The density, volume per atom and band gap of 10 crystals that contain oxygen were calculated with r2SCAN-L. The program was VASP. The results are in the table. Unlike the other values, the mean atomic mass follows directly from the formula.

\begin{tabular}{lrrrrr}
\hline
crystal & structure & density (g/cm³) & volume per atom (Å³) & mean atomic mass (u) & band gap (eV) \\
\hline
SnO2 & P6\_322 & 3.507 & 23.79 & 50 & 2.2 \\
Sc3GaO & Pm-3m & 4.488 & 16.32 & 44 & 0.0 \\
Zr2SiGeO8 & I-4m2 & 4.977 & 11.43 & 34 & 4.8 \\
Sc3InO & Pm-3m & 5.051 & 17.47 & 53 & 0.0 \\
Si3SnO8 & Cmmm & 5.165 & 8.87 & 28 & 3.8 \\
MgSnO3 & Cmcm & 5.838 & 10.87 & 38 & 2.3 \\
MgCu3O4 & Pm-3m & 6.214 & 9.32 & 35 & 0.0 \\
CuO & rock salt & 7.062 & 9.35 & 40 & 0.0 \\
LaWO4 & Cmmm & 7.368 & 14.53 & 64 & 0.0 \\
AlWO4 & Cmmm & 7.616 & 9.99 & 46 & 0.0 \\
\hline
\end{tabular}

Sort the crystals by volume per atom. The mean atomic mass then mostly grows as well. So a larger volume per atom tends to mean a higher mean atomic mass. Zr2SiGeO8 has a larger volume per atom than CuO (11.43 Å³ against 9.35 Å³). Yet its mean atomic mass is lower: 34 u against 40 u. SnO2 has the largest volume per atom in the table, 23.79 Å³. The smallest volume per atom belongs to Si3SnO8, with 8.87 Å³.